The table below collects the density of states near the Fermi level, density and Fermi velocity of 8 crystals of space group Pmm2, all of which were calculated at the rev-vdW-DF2 level with VASP 6.6.1.

```
crystal   DOS within 0.2 eV of the Fermi level (states/eV per atom)  density (g/cm³)  mean Fermi velocity (×10⁵ m/s)
TiSiC2                                                          0.4             3.69                           4.678
FeCoPCl                                                         0.7             4.68                           2.269
TiSiSnC                                                         0.7             4.94                           2.410
FeNiAsCl                                                        1.0             5.23                           1.617
FeCoPBr                                                         0.7             5.44                           2.238
FeCoPI                                                          0.6             6.12                           2.870
HfSiSnC                                                         0.7             7.67                           3.411
SiPb2C                                                          0.3             8.04                           8.412
```

On the whole, the density of states near the Fermi level and the Fermi velocity move in opposite directions: where the density of states near the Fermi level is higher, the Fermi velocity is usually lower. A counterexample is provided by HfSiSnC, whose density of states near the Fermi level is higher than that of FeCoPI (0.7 states/eV per atom against 0.6 states/eV per atom) while its Fermi velocity is higher (3.411 ×10⁵ m/s against 2.870 ×10⁵ m/s). For the 4 crystals that contain carbon, the mean density of states near the Fermi level comes to 0.5 states/eV per atom, and for the remaining crystals to 0.8 states/eV per atom.